Maximum shift of a host atom and maximum gap near the Fermi level of point defects in crystals that contain selenium

Here are 8 point defects in crystals that contain selenium. Their maximum shift of a host atom and maximum gap near the Fermi level were calculated with PBE in VASP 6.6.1.

| crystal | crystal structure | defect | max. shift of a host atom (Å) | max. gap near the Fermi level (eV) |
|---|---|---|---|---|
| Li2Se | Immm | Se vacancy, +0.5% biaxial strain in the (110) plane, cell of 23 atoms | 0.02 | 1.13 |
| ZnAl2Se4 | I-4 | Zn vacancy, cell of 34 atoms | 0.10 | 1.90 |
| Cd3SeS2 | P3m1 | S-on-Se antisite, cell of 24 atoms | 0.10 | 0.74 |
| YHSe | P-6m2 | Li interstitial, cell of 25 atoms | 0.12 | 1.54 |
| Sn2SeS3 | Ima2 | H interstitial, cell of 25 atoms | 0.25 | 0.62 |
| Mn6TeSe5 | R32 | Se vacancy (site 2 of 2), cell of 23 atoms | 0.25 | 0.40 |
| MgCdSeS | R3m | S vacancy, cell of 27 atoms | 0.49 | 1.65 |
| Cd5HgSe4S2 | P3m1 | S vacancy (next to 1 Cd and 3 Hg), cell of 35 atoms | 1.46 | 0.87 |

At 1.90 eV, the maximum gap near the Fermi level of the Zn vacancy in ZnAl2Se4 is the largest here. The maximum gap near the Fermi level of the Se vacancy in Mn6TeSe5, 0.40 eV, is the smallest. Here the maximum shift of a host atom and the maximum gap near the Fermi level look unrelated.